Computed work function, surface energy and density of states near the Fermi level for films with (110) faces

Calculated values of work function, surface energy and density of states near the Fermi level for 10 films with (110) faces are collected in the table. The calculations used PBE in PySCF.

```
crystal,crystal structure,film,work function (eV),surface energy (J/m²),DOS within 0.2 eV of the Fermi level (states/eV per atom)
LaAs(110),rock salt,11.0 Å,3.239,1.136,0.35
MoSiGe(110),I4mm,9.3 Å,4.361,1.908,0.54
TaB(110),rock salt,11.4 Å,4.311,4.162,0.54
WSiGe(110),I4mm,11.6 Å,4.390,1.948,0.61
WMoSi4(110),P4/mmm,6.8 Å,4.334,2.250,0.62
MoGe2(110),I4/mmm,9.4 Å,4.313,1.641,0.64
Sn(110),I4_1/amd,12.6 Å,4.458,0.488,0.65
AlRu(110),CsCl type,8.5 Å,4.773,2.243,0.87
TaNbRu2(110),P4/mmm,6.5 Å,4.697,2.416,0.91
Mo(110),bcc,6.7 Å,4.789,2.915,1.02
```

- Crystals with a larger work function mostly have a higher density of states near the Fermi level as well, though not without exceptions.
- Against the trend, the density of states near the Fermi level of MoSiGe(110) (0.54 states/eV per atom) is lower than that of MoGe2(110) (0.64 states/eV per atom), even though the work function of MoSiGe(110) is larger, 4.361 eV against 4.313 eV.
- Of the crystals in the table, Mo(110) has the largest work function, 4.789 eV, and LaAs(110) the smallest work function, 3.239 eV.